### Gap between filled and empty levels and maximum atomic spin moment of point defects in crystals that contain sulfur

Calculated gap between filled and empty levels and maximum atomic spin moment for 12 point defects in crystals that contain sulfur. Method HSE06, program VASP. Structures relaxed beforehand with PBE+D3(BJ).

| crystal | crystal structure | defect | gap between filled and empty levels (eV) | max. spin moment of an atom (μB) |
|---|---|---|---|---|
| WMoTeS3 | P3m1 | S-on-Mo antisite, cell of 24 atoms | 0.16 | 0.000 |
| W4Se5S3 | P3m1 | Se-on-W antisite (site 1 of 4), cell of 36 atoms | 0.00 | 0.000 |
| Al4Se3S | P3m1 | Zn-doped, cell of 32 atoms | 0.00 | 0.081 |
| Al4TeSeS2 | P3m1 | Al vacancy (site 2 of 4), cell of 31 atoms | 0.00 | 0.098 |
| SnS2 | CdI2 type | Sb-doped, cell of 27 atoms | 0.15 | 0.191 |
| Al2SeS | P-6m2 | P-doped, cell of 32 atoms | 0.09 | 0.218 |
| Sn2SeS3 | P3m1 | P-doped, cell of 24 atoms | 0.03 | 0.236 |
| WMoSe3S | P3m1 | Cl-doped, cell of 24 atoms | 0.00 | 0.247 |
| SnSeS | P3m1 | 16.7% P, +0.75% biaxial strain in the (0001) plane | 0.30 | 0.255 |
| Sn2Se3S | P3m1 | N-doped, cell of 24 atoms | 0.37 | 0.535 |
| PtSnSe2S2 | P3m1 | N-doped, cell of 24 atoms | 0.53 | 0.620 |
| TiSnSeS3 | P3m1 | Sn-on-Se antisite, cell of 24 atoms | 0.30 | 0.644 |

Where the gap between filled and empty levels is larger, the maximum atomic spin moment is mostly larger too. Exception: the S-on-Mo antisite in WMoTeS3 has the larger gap between filled and empty levels (0.16 eV vs 0.00 eV for Cl-doped WMoSe3S), but its maximum atomic spin moment is smaller (0.000 μB vs 0.247 μB). Mean gap between filled and empty levels: 0.28 eV for the 6 crystals that contain tin, 0.04 eV for the others.